**Results for crystals that contain silicon: density and mean nearest-neighbour distance**

For 18 crystals that contain silicon, the density and mean nearest-neighbour distance were calculated with PBEsol using GPAW and are given below. Mean atomic masses follow from the composition and are not outputs of the calculations.

| crystal | structure | density (g/cm³) | mean nearest-neighbour distance (Å) | mean atomic mass (u) |
|---|---|---|---|---|
| SiGePb2 | R3m | 7.028 | 2.6905 | 128.78 |
| TiNbSi2 | Heusler | 5.460 | 2.6894 | 49.24 |
| Hf4TiTa5Si6 | P3 | 11.509 | 2.6255 | 114.69 |
| MgAg2SiTe4 | I-4 | 5.342 | 2.6196 | 97.32 |
| ZrTi2NbSi4 | Pmmm | 5.305 | 2.5983 | 49.03 |
| CeAu2Si2 | I4/mmm | 10.550 | 2.5894 | 118.05 |
| PtSiGe | I-4m2 | 9.750 | 2.5669 | 98.60 |
| Ti4IrW3Si8 | Pm | 8.502 | 2.4848 | 72.49 |
| Si4Ge6SnPb | C222 | 5.057 | 2.4628 | 72.84 |
| FeNi2Si | Heusler | 7.663 | 2.4197 | 50.33 |
| Fe4Co2SiGe | P-4m2 | 8.349 | 2.4173 | 55.25 |
| Si5Ge | Pmma | 2.869 | 2.3609 | 35.51 |
| Cd2SiGeO6 | R-3 | 7.136 | 1.9061 | 42.15 |
| Si2Ge5C5 | Pm | 5.042 | 1.8850 | 39.95 |
| SiGeO4 | Immm | 5.234 | 1.8021 | 27.45 |
| SiGeSn2O8 | P3 | 3.254 | 1.7319 | 38.84 |
| SnSiO4 | F-43m | 2.595 | 1.6700 | 35.13 |
| TiSiO4 | I-4 | 1.865 | 1.6618 | 23.32 |

Among these crystals, the density of Hf4TiTa5Si6 is highest, at 11.509 g/cm³. That of TiSiO4 is lowest, at 1.865 g/cm³. A higher density mostly goes with a higher mean atomic mass.

Cd2SiGeO6 departs from this trend: its density of 7.136 g/cm³ exceeds the 5.057 g/cm³ of Si4Ge6SnPb, yet its mean atomic mass of 42.15 u is lower than the 72.84 u of Si4Ge6SnPb. Heavier atoms would raise the density of Si4Ge6SnPb, but they occupy 23.918 Å³ each, compared with 9.809 Å³ in Cd2SiGeO6. The larger volume per atom makes Si4Ge6SnPb the less dense of the two. Likewise, Ti4IrW3Si8 combines a higher density than SiGePb2 (8.502 g/cm³ vs. 7.028 g/cm³) with a lower mean atomic mass (72.49 u vs. 128.78 u). Density is mean atomic mass divided by volume per atom. For SiGePb2, the volume per atom of 30.426 Å³, against 14.158 Å³ for Ti4IrW3Si8, more than offsets its heavier atoms, making it the less dense crystal. For the 3 crystals that contain tin, the density averages 3.635 g/cm³, compared with 6.774 g/cm³ for the rest. A nearly equal density does not imply a similar mean atomic mass: SiGePb2 and Cd2SiGeO6 show 7.028 g/cm³ and 7.136 g/cm³, but 128.78 u and 42.15 u. Calculations of this kind do not establish whether all of these crystals can be synthesised, and some exist only on paper.